# Maximum gap near the Fermi level and maximum atomic spin moment, bismuth-doped crystals

Below are maximum gap near the Fermi level and maximum atomic spin moment of 10 bismuth-doped crystals. All values were calculated with HSE06 in the unnamed plane-wave code. Before these runs, each structure was relaxed with r2SCAN.

| crystal | crystal structure | defect | max. gap near the Fermi level (eV) | max. spin moment of an atom (μB) |
|---|---|---|---|---|
| Sn2O3 | – | Bi-doped, sheet, cell of 30 atoms | 2.57 | 0.11 |
| Li2TiF6 | P4_2/mnm | Bi-doped, cell of 36 atoms | 2.37 | 0.15 |
| Si3SnO8 | Immm | Bi-doped, cell of 48 atoms | 1.93 | 0.16 |
| BeSe | zinc blende | Bi-doped, cell of 54 atoms | 2.13 | 0.18 |
| Mg2HfGeO6 | R3 | Bi-doped, cell of 40 atoms | 2.62 | 0.19 |
| Ge2SnO6 | C2/c | Bi-doped, cell of 36 atoms | 2.09 | 0.19 |
| GeS2 | Fdd2 | Bi-doped, cell of 36 atoms | 1.82 | 0.24 |
| Sc2S3 | Fddd | Bi-doped, cell of 40 atoms | 0.41 | 0.35 |
| ZnAg2I4 | Pmn2_1 | Bi-doped, cell of 28 atoms | 1.39 | 0.45 |
| Rb2MnS2 | Ibam | Bi-doped, cell of 30 atoms | 1.28 | 4.32 |

A larger maximum atomic spin moment generally goes with a smaller maximum gap near the Fermi level here, though not in every case. One exception: the maximum atomic spin moment of Bi-doped Mg2HfGeO6 is larger than that of Bi-doped Si3SnO8, 0.19 μB against 0.16 μB, yet its maximum gap near the Fermi level, 2.62 eV, is larger than 1.93 eV.